### Crystals that contain indium: minimum direct gaps

For this comparison I took 8 crystals that contain indium and calculated their minimum direct gaps with HSEsol, using VASP. The atomic positions and cells had been relaxed with PBE before I ran these calculations. Unlike the other values, the mean atomic mass comes straight from the chemical formula.

| crystal | structure | minimum direct gap (eV) | mean atomic mass (u) |
|---|---|---|---|
| InCuTe2 | I-42d | 0.7 | 108.39 |
| Cs2InAgBr6 | Fm-3m | 1.2 | 96.79 |
| AlIn5N6 | R3 | 1.1 | 57.09 |
| GaInN2 | P3m1 | 1.2 | 53.14 |
| Y2GaInN4 | P-42m | 1.5 | 52.30 |
| ScInN2 | P4/mmm | 1.7 | 46.95 |
| ScGa2InO6 | R3 | 4.2 | 39.52 |
| YSc6InN8 | C2/m | 1.4 | 36.59 |

The minimum direct gaps range from 0.7 eV for InCuTe2 up to 4.2 eV for ScGa2InO6. The mean atomic mass and the minimum direct gap largely move against each other: the higher the one, the smaller the other, as a rule. ScInN2 and YSc6InN8 break the pattern. With 46.95 u, ScInN2 has the higher mean atomic mass (against 36.59 u for YSc6InN8), while its minimum direct gap of 1.7 eV is larger than the 1.4 eV of YSc6InN8.